For 11 crystals that contain silver, the effective electron mass and minimum direct gap were calculated with PBEsol using GPAW, and the results are given below. Unlike the other columns, the mean atomic mass was obtained from the formula alone.

\begin{tabular}{lrrrr}
\hline
crystal & structure & mean atomic mass (u) & electron mass (mₑ) & minimum direct gap (eV) \\
\hline
Cs2LiAgCl4 & P4mm & 65.30 & 0.4 & 3.3 \\
AlAg2BSe4 & I-4 & 71.18 & 0.1 & 1.3 \\
Cs2AgBiIBr5 & I4mm & 110.91 & 0.3 & 2.1 \\
Ag6AsPS6 & R3 & 67.53 & 0.5 & 1.5 \\
ZnAg2SnS4 & I-4 & 66.01 & 0.1 & 0.4 \\
NaIn2AgS4 & C2/m & 61.09 & 0.2 & 1.0 \\
AgSbO2 & C2/m & 65.41 & 0.7 & 1.8 \\
Ca2GaAgTe4 & I-42m & 96.02 & 0.2 & 1.3 \\
LiBeAgS2 & I-4m2 & 37.59 & 0.2 & 2.3 \\
AlAgCl4 & P-42c & 46.11 & 0.4 & 3.6 \\
Ag2HgSiTe3S & Cm & 107.41 & 0.1 & 0.3 \\
\hline
\end{tabular}

Crystals with a larger minimum direct gap mostly had a larger effective electron mass as well. One exception was LiBeAgS2: its minimum direct gap was larger than that of Ag6AsPS6 (2.3 eV against 1.5 eV), yet its effective electron mass was smaller (0.2 mₑ against 0.5 mₑ). The largest minimum direct gap was found for AlAgCl4, at 3.6 eV. The smallest minimum direct gap belonged to Ag2HgSiTe3S, at 0.3 eV.